Calculated density of states near the Fermi level and maximum atomic spin moment of films with (11-20) faces

The table lists the calculated density of states near the Fermi level and maximum atomic spin moment of 6 films with (11-20) faces. All values were obtained with LDA in Quantum ESPRESSO 7.5.

\begin{tabular}{lrrrr}
\hline
crystal & crystal structure & film & DOS within 0.2 eV of the Fermi level (states/eV per atom) & max. spin moment of an atom (μB) \\
\hline
MnCdTe2(11-20) & P-3m1 & 6.1 Å & 0.5 & 4.0 \\
CrCuSe2(11-20) & R3m & 3.6 Å & 0.4 & 2.6 \\
CoIr(11-20) & R-3m & 7.8 Å & 1.5 & 1.7 \\
CdNiO2(11-20) & P3m1 & 9.8 Å & 0.6 & 1.4 \\
NiPt(11-20) & R-3m & 8.0 Å & 1.7 & 0.9 \\
NiPd(11-20) & R-3m & 6.6 Å & 1.6 & 0.9 \\
\hline
\end{tabular}

Ordering the crystals by density of states near the Fermi level shows that the maximum atomic spin moment is generally smaller where the density of states near the Fermi level is higher. Compared with CrCuSe2(11-20), MnCdTe2(11-20) has a higher density of states near the Fermi level (0.5 states/eV per atom against 0.4 states/eV per atom) but a maximum atomic spin moment that is larger (4.0 μB against 2.6 μB). This pair runs against the tendency. NiPt(11-20) shows the highest density of states near the Fermi level in the table, 1.7 states/eV per atom. The lowest density of states near the Fermi level, 0.4 states/eV per atom, belongs to CrCuSe2(11-20).